Using rSCAN in VASP, we obtained the effective electron mass, formation energy and effective hole mass of 12 crystals that contain germanium. The table shows them.

```
crystal                electron mass (mₑ)  formation energy (eV/atom)  hole mass (mₑ)
Si3Ge5Sn2 (I-4m2)                   0.148                        0.08             0.1
Si4GeSn (I-4m2)                     0.275                        0.10             0.2
HfPtGe (half-Heusler)               0.992                       -1.07             0.3
Ge3Sn3N8 (R-3m)                     0.158                        0.04             0.7
Si3Ge3N8 (R-3m)                     0.364                       -0.65             0.8
Si2GeSnO8 (Immm)                    0.332                       -2.32             1.3
Si2GeSnO8 (Pmmm)                    0.321                       -2.24             1.4
TiSi2GeO8 (Immm)                    1.176                       -2.71             1.5
ZrGeO4 (R-3m)                       0.624                       -2.42             1.5
Hf2GeSnO8 (Cmm2)                    0.475                       -2.84             1.8
Zr2GeSnO8 (Cmm2)                    0.802                       -2.76             1.9
SiGeO4 (C2)                         0.614                       -2.40             2.8
```

In most cases, a higher formation energy goes with a smaller effective electron mass. HfPtGe and Hf2GeSnO8 go against this trend. The formation energy of HfPtGe is higher (-1.07 eV/atom against -2.84 eV/atom). Yet its effective electron mass is larger: 0.992 mₑ against 0.475 mₑ.